# Comparison of Debye temperature and lattice parameter a across crystals of space group Pm-3m that contain sulfur

All 7 crystals of space group Pm-3m that contain sulfur in the table were calculated in SevenNet with SevenNet-0, and the Debye temperature and lattice parameter a given are the resulting values.

<table>
<tr><th>crystal</th><th>elastic Debye temperature (K)</th><th>a (Å)</th></tr>
<tr><td>Mg3ZnS4</td><td>433.6</td><td>5.20</td></tr>
<tr><td>LaLu3S4</td><td>234.8</td><td>5.52</td></tr>
<tr><td>Ba3SiS</td><td>179.8</td><td>5.88</td></tr>
<tr><td>Sn3PbS4</td><td>215.1</td><td>5.88</td></tr>
<tr><td>SnPb3S4</td><td>201.7</td><td>5.96</td></tr>
<tr><td>Pb4SeS3</td><td>188.7</td><td>6.06</td></tr>
<tr><td>Pb4Se3S</td><td>172.6</td><td>6.17</td></tr>
</table>

The lattice parameter a is largest for Pb4Se3S and smallest for Mg3ZnS4, at 6.17 Å and 5.20 Å respectively. The lattice parameter a and the Debye temperature run roughly against each other in this table, in that a larger lattice parameter a usually comes with a lower Debye temperature. Comparing SnPb3S4 and Ba3SiS shows an exception. The lattice parameter a is larger for SnPb3S4 (5.96 Å) than for Ba3SiS (5.88 Å). The Debye temperature, however, is higher for SnPb3S4 (201.7 K) than for Ba3SiS (179.8 K).